## Computed maximum zone-centre phonon frequencies without LO shift for crystals that contain tin

Using PBE in the unnamed plane-wave code, we calculated the maximum zone-centre phonon frequencies without LO shift of 12 crystals that contain tin, and the results are listed below. Unlike the other columns, the mean atomic mass comes straight from the formula rather than from the calculations.

```
crystal,"max. phonon at Γ, no LO shift (cm⁻¹)",mean atomic mass (u)
Ag5PdSn2 (Pmm2),155.3,110
Ni2AgSn (Heusler),193.3,86
CuAu5Sn6 (P-3m1),197.9,147
GeSn (Pmma),219.4,96
ZnSnAs2 (P-4m2),222.4,83
Cu2SnF6 (P-31m),363.0,40
K2MgSnF6 (C2/m),426.9,34
Si5GeSn2 (Cm),429.3,56
SnC (R3m),629.4,65
TiZn2SnO6 (C2/m),716.0,39
SrHf2SnO6 (Amm2),738.9,66
SrZrSnPbO6 (I-4),742.1,60
```

For maximum zone-centre phonon frequency without LO shift, the extremes are SrZrSnPbO6 (742.1 cm⁻¹), with the highest value, and Ag5PdSn2 (155.3 cm⁻¹), with the lowest value. In most cases, the crystals with a higher maximum zone-centre phonon frequency without LO shift show a lower mean atomic mass.

Exceptions exist. For SrHf2SnO6, the maximum zone-centre phonon frequency without LO shift is 738.9 cm⁻¹ and the mean atomic mass 66 u, for Cu2SnF6 they are 363.0 cm⁻¹ and 40 u, so the maximum zone-centre phonon frequency without LO shift of SrHf2SnO6 is higher while its mean atomic mass is higher. The 3 crystals that contain oxygen have a mean maximum zone-centre phonon frequency without LO shift of 732.3 cm⁻¹. The rest average 315.2 cm⁻¹.